Below, the surface energy and band gap are listed for 8 films with (001) faces that contain iodine. These values were obtained from calculations with PBEsol in GPAW.

| crystal | crystal structure | film | surface energy (J/m²) | band gap (eV) |
|---|---|---|---|---|
| InI(001) | Cmcm | 11.7 Å | 0.19 | 1.4 |
| SbTe2I(001) | Pmma | 11.3 Å | 0.17 | 0.0 |
| CsI(001) | rock salt | 7.6 Å | 0.07 | 4.0 |
| BaI2(001) | Pnma | 5.3 Å | 0.09 | 4.1 |
| KI(001) | rock salt | 10.5 Å | 0.10 | 4.0 |
| PtI2(001) | P2_1/c | 13.4 Å | 0.46 | 0.6 |
| LiI(001) | rock salt | 8.9 Å | 0.13 | 4.3 |
| Cd2P3I(001) | C2/c | 7.4 Å | 0.69 | 0.3 |

The band gap and the surface energy broadly run in opposite directions: the crystals with a larger band gap mostly have a lower surface energy. This does not hold for LiI(001) and CsI(001). The band gap of LiI(001) is larger (4.3 eV against 4.0 eV), but its surface energy is higher, at 0.13 J/m² against 0.07 J/m².